## Summary of volume per atom and minimum direct gap in crystals that contain nitrogen

Below are volume per atom and minimum direct gap of 9 crystals that contain nitrogen, all computed with rVV10 using the unnamed code.

| crystal | structure | volume per atom (Å³) | minimum direct gap (eV) |
|---|---|---|---|
| BN | P-6m2 | 9.1 | 4.43 |
| BN | P6_3/mmc | 9.1 | 4.60 |
| H5C4SNO4 | P-1 | 9.9 | 3.54 |
| H4C8N | P-1 | 10.1 | 1.44 |
| H2C4SN | P2_1/c | 11.5 | 2.80 |
| H3C4S2NO | P-1 | 12.2 | 1.10 |
| H3Se2C4NO | P-1 | 13.0 | 0.57 |
| H2C5S2BrN2 | P2_1/c | 14.9 | 1.16 |
| Fe2As2Br3N3 | P1 | 22.2 | 0.46 |

A larger minimum direct gap mostly goes with a smaller volume per atom. This does not hold for H2C4SN and H4C8N. Although H2C4SN has the larger minimum direct gap (2.80 eV against 1.44 eV), its volume per atom of 11.5 Å³ is larger than the 10.1 Å³ of H4C8N.

The minimum direct gap spans from 0.46 eV for Fe2As2Br3N3 to 4.60 eV for BN (P6_3/mmc). The 6 crystals that contain carbon have a mean minimum direct gap of 1.77 eV, the others one of 3.16 eV.